## Table of mean nearest-neighbour distance, formation energy and density for crystals that contain tellurium

Below are calculated values of the mean nearest-neighbour distance, formation energy and density for 11 crystals that contain tellurium. The method is PBEsol, and the program is the unnamed code.

| crystal | structure | mean nearest-neighbour distance (Å) | formation energy (eV/atom) | density (g/cm³) |
|---|---|---|---|---|
| GeAs2Te2S2 | Imm2 | 2.452 | 0.005 | 5.37 |
| CdCu2GeTe4 | I-42m | 2.587 | -0.132 | 6.11 |
| ZnHg3Te3S | Pmm2 | 2.594 | -0.211 | 7.40 |
| BeTe3 | P-42_1m | 2.660 | 0.213 | 5.60 |
| Ga3Te4 | Fd-3m | 2.708 | -0.154 | 6.06 |
| Hf2SiGeTe2 | P-4m2 | 2.768 | -0.750 | 9.35 |
| Pb4TeSe2S | P3m1 | 2.922 | -0.342 | 6.60 |
| Ba3Hf2Te7 | I4/mmm | 2.973 | -1.188 | 6.46 |
| Eu2HgTe2Se | I4/mmm | 3.010 | -1.157 | 7.68 |
| Pb2Bi2Te5 | Cm | 3.063 | -0.223 | 7.79 |
| In2BiSbTe4 | C2/m | 3.124 | -0.202 | 7.07 |

The density and the formation energy tend to move in opposite directions. Where the density is higher, the formation energy is mostly lower. Pb2Bi2Te5 and Ba3Hf2Te7 go against this tendency. The density of Pb2Bi2Te5 is higher, 7.79 g/cm³ against 6.46 g/cm³. Yet its formation energy is higher, -0.223 eV/atom against -1.188 eV/atom. Of all crystals in the table, BeTe3 has the highest formation energy, at 0.213 eV/atom. The lowest formation energy belongs to Ba3Hf2Te7, at -1.188 eV/atom. Eu2HgTe2Se and Pb2Bi2Te5 have nearly the same density, 7.68 g/cm³ and 7.79 g/cm³. Their formation energy differs clearly, -1.157 eV/atom against -0.223 eV/atom.